We calculate the density and mean nearest-neighbour distance of 13 crystals that contain gold with PBE, using the unnamed plane-wave code, and collect the values in the table below. The mean atomic mass in the table is not a result of the calculations but follows from the formula. Volumes from PBE tend to exceed measured ones a little, which makes the densities slightly too low.

```
crystal,structure,mean atomic mass (u),density (g/cm³),mean nearest-neighbour distance (Å)
CoAuSe2C2,Pc,72.98,8.804,2.00
Zn6Ni5Au,Pmmm,73.56,9.572,2.55
Zn2CuAu,Heusler,97.82,11.041,2.67
AuI,wurtzite,161.94,7.734,2.81
LuZrAuPt3,Cm,174.73,15.550,2.83
TiAu,P-6m2,122.42,11.508,2.84
Au2S,Cmcm,142.00,8.965,2.37
KSrAl2Au2,Cm,95.77,6.315,2.83
AuPS4,I-4,59.36,4.111,2.13
AuBO2,R-3m,59.94,10.314,1.95
In4Au6SnBi,C2/m,164.07,11.612,2.89
YAuS2,P3m1,87.50,5.886,2.58
LuAuSeS,I4_1md,120.74,8.705,2.71
```

The mean nearest-neighbour distance and the mean atomic mass largely go together: a larger mean nearest-neighbour distance usually comes with a higher mean atomic mass. KSrAl2Au2 and Au2S go against this tendency: KSrAl2Au2 has the larger mean nearest-neighbour distance (2.83 Å against 2.37 Å), yet its mean atomic mass is lower (95.77 u against 142.00 u).

With 2.81 Å and 2.83 Å, the mean nearest-neighbour distance of AuI and KSrAl2Au2 is almost equal, while the mean atomic mass is 161.94 u for AuI and 95.77 u for KSrAl2Au2. In4Au6SnBi has the largest mean nearest-neighbour distance in the table, 2.89 Å, and AuBO2 has the smallest, 1.95 Å.